### The mean nearest-neighbour distance and surface energy of films that contain copper

Each row of the table is one of 13 films that contain copper. The columns give the mean nearest-neighbour distance and surface energy from PET-OMat-S calculations. UPET was used for all of them.

\begin{tabular}{lrrrr}
\hline
crystal & crystal structure & film & mean nearest-neighbour distance (Å) & surface energy (J/m²) \\
\hline
CuO(101) & P4\_2/mmc & 10.1 Å & 1.8936 & 0.669 \\
CuInS2(110) & I-42d & 7.8 Å & 2.3117 & 0.401 \\
NiCu2(111) & fluorite & 12.7 Å & 2.3326 & 1.179 \\
GaCoCuAs(010) & Pmn2\_1 & 17.3 Å & 2.3830 & 1.377 \\
NbCu(10-10) & NiAs type & 3.4 Å & 2.4193 & 1.769 \\
Al2NiCu(010) & Cm & 7.3 Å & 2.4415 & 1.704 \\
Ni3Cu4(100) & C2/m & 8.2 Å & 2.4526 & 1.916 \\
ZnNi2Cu(110) & Heusler & 8.0 Å & 2.4610 & 1.672 \\
ZnCu6(100) & C2/m & 10.3 Å & 2.5262 & 1.638 \\
Al4CuAu(110) & Cmme & 6.6 Å & 2.5419 & 0.838 \\
ZnCu(110) & CsCl type & 6.3 Å & 2.5446 & 1.079 \\
Al3InCu2(110) & Fmm2 & 6.6 Å & 2.5635 & 0.858 \\
CuAu2(0001) & P-3m1 & 6.6 Å & 2.6747 & 0.637 \\
\hline
\end{tabular}

The surface energy is highest for Ni3Cu4(100) (1.916 J/m²). It is lowest for CuInS2(110) (0.401 J/m²). There is no clear tendency linking the mean nearest-neighbour distance to the surface energy here. The 4 crystals that contain nickel have a mean surface energy of 1.618 J/m². The others have a mean of 1.030 J/m².